## Calculated longitudinal speed of sound, bulk modulus, mean nearest-neighbour distance and shear modulus for crystals that contain zinc

For each of 10 crystals that contain zinc, the table gives the longitudinal speed of sound, bulk modulus, mean nearest-neighbour distance and shear modulus as calculated with PBEsol+D3(BJ) in SIESTA.

```
crystal             longitudinal speed of sound (km/s)  bulk modulus (GPa)  mean nearest-neighbour distance (Å)  shear modulus (GPa)
ZnTe (wurtzite)                                  3.748               54.27                               2.6232                19.92
Zn4Te2SeS (P-42m)                                4.057               58.14                               2.4372                22.93
ZnSe (zinc blende)                               4.287               70.88                               2.4366                22.78
Zn4TeSeS2 (P-42m)                                4.610               70.56                               2.3918                27.14
MgZnGe2As4 (I-4)                                 4.794               69.29                               2.4528                30.49
ZnAlAsSe (R3m)                                   4.974               69.75                               2.4216                32.20
CdZnS2 (P-4m2)                                   4.981               87.04                               2.3728                23.50
MgZnIn4S8 (F-43m)                                4.989               76.94                               2.4618                24.74
ZnSnO3 (R32)                                     6.138              172.99                               2.0317                61.71
Ca2ZnN2 (I4/mmm)                                 6.609              101.72                               2.0415                48.89
```

Where the longitudinal speed of sound is higher, the bulk modulus is mostly higher too. MgZnGe2As4 does not follow this: its longitudinal speed of sound is higher than that of ZnSe (4.794 km/s against 4.287 km/s), yet its bulk modulus is lower (69.29 GPa against 70.88 GPa).